# Crystals of space group R-3: lattice parameter c, density and net spin moment per atom

Below are the lattice parameter c, density and net spin moment per atom of 6 crystals of space group R-3. All values come from PBE+D3(BJ) calculations run in GPAW.

\begin{tabular}{lrrr}
\hline
crystal & c (Å) & density (g/cm³) & net moment per atom (μB) \\
\hline
VCl3 & 17.185 & 2.992 & 0.50 \\
CrSiTe3 & 19.832 & 5.908 & 0.60 \\
Li2ReCl6 & 17.151 & 3.640 & 0.33 \\
CrGeTe3 & 19.736 & 6.360 & 0.60 \\
TiCl3 & 17.449 & 2.882 & 0.25 \\
TiBr3 & 18.523 & 4.507 & 0.25 \\
\hline
\end{tabular}

As a rule, a higher density goes along with a larger net spin moment per atom in this table. For TiBr3 and VCl3, things go the other way: TiBr3 leads in density with 4.507 g/cm³ against 2.992 g/cm³, but its net spin moment per atom is smaller, at 0.25 μB compared with 0.50 μB.